# Crystals that contain zirconium compared by elastic constant C44 and Young's modulus

Here we look at 12 crystals that contain zirconium. For each one, the elastic constant C44 and Young's modulus were computed with PBE, using VASP, and the results are collected in the table.

| crystal | structure | C44 (GPa) | Young's modulus (GPa) |
|---|---|---|---|
| ZrTiN2 | P4/mmm | 135.2 | 405.6 |
| ZrRu3C | Pm-3m | 142.6 | 398.2 |
| SrZrAl2O6 | P4/mmm | 142.2 | 321.6 |
| ZrRuC | P-62m | 135.1 | 315.9 |
| ZrHfBe10 | P6/mmm | 161.9 | 271.4 |
| Li2ZrN2 | P-3m1 | 104.3 | 266.3 |
| ZrHfGe2O6 | P4/mmm | 48.6 | 186.0 |
| ZrSnTe | P4/nmm | 52.0 | 131.9 |
| ZrAlCu2 | Heusler | 62.8 | 124.7 |
| ZrSi | rock salt | 22.3 | 121.9 |
| Zr4CoAu | I422 | 23.4 | 62.4 |
| Zr3PtS8 | R-3m | 16.3 | 56.2 |

For Young's modulus, the table runs from 56.2 GPa for Zr3PtS8 up to 405.6 GPa for ZrTiN2. A crystal with a higher elastic constant C44 will, more often than not, also have a higher Young's modulus. Not every pair follows this rule. ZrHfBe10 has a higher elastic constant C44 than ZrTiN2 (161.9 GPa against 135.2 GPa), yet its Young's modulus is lower: 271.4 GPa against 405.6 GPa. Judging by elastic constant C44 alone, you might expect the trend to hold for ZrAlCu2 and ZrHfGe2O6, since ZrAlCu2 has the higher elastic constant C44 (62.8 GPa against 48.6 GPa). It does not hold here either: the Young's modulus of ZrAlCu2, 124.7 GPa, is lower than the 186.0 GPa found for ZrHfGe2O6.